### Computed volume per atom, minimum direct gap and minimum optical phonon frequency across crystals that contain indium

We report the volume per atom, minimum direct gap and minimum optical phonon frequency of 9 crystals that contain indium, calculated at the PBEsol level with the unnamed code.

\begin{tabular}{lrrr}
\hline
crystal & volume per atom (Å³) & minimum direct gap (eV) & min. optical phonon at Γ (cm⁻¹) \\
\hline
Al2In3N5 (R3m) & 13.431 & 0.3 & 56 \\
AlInB2P4 (Amm2) & 16.594 & 0.3 & 57 \\
Al3Ga2InAs6 (P3m1) & 23.617 & 0.3 & 34 \\
AlGa2In3N6 (P31m) & 13.220 & 0.6 & 112 \\
Ga4In3P7 (R3m) & 22.336 & 0.8 & 36 \\
Sc3GaInN5 (Imm2) & 11.118 & 1.1 & 25 \\
Al5InAs6 (Pmm2) & 23.622 & 1.2 & 50 \\
NbInS4 (I-4) & 26.314 & 1.2 & 63 \\
NbInO4 (P2/c) & 12.045 & 3.4 & 115 \\
\hline
\end{tabular}

Among these crystals, NbInS4 has the largest volume per atom (26.314 Å³) and Sc3GaInN5 the smallest (11.118 Å³). Across these crystals, the minimum optical phonon frequency gives little guide to the volume per atom.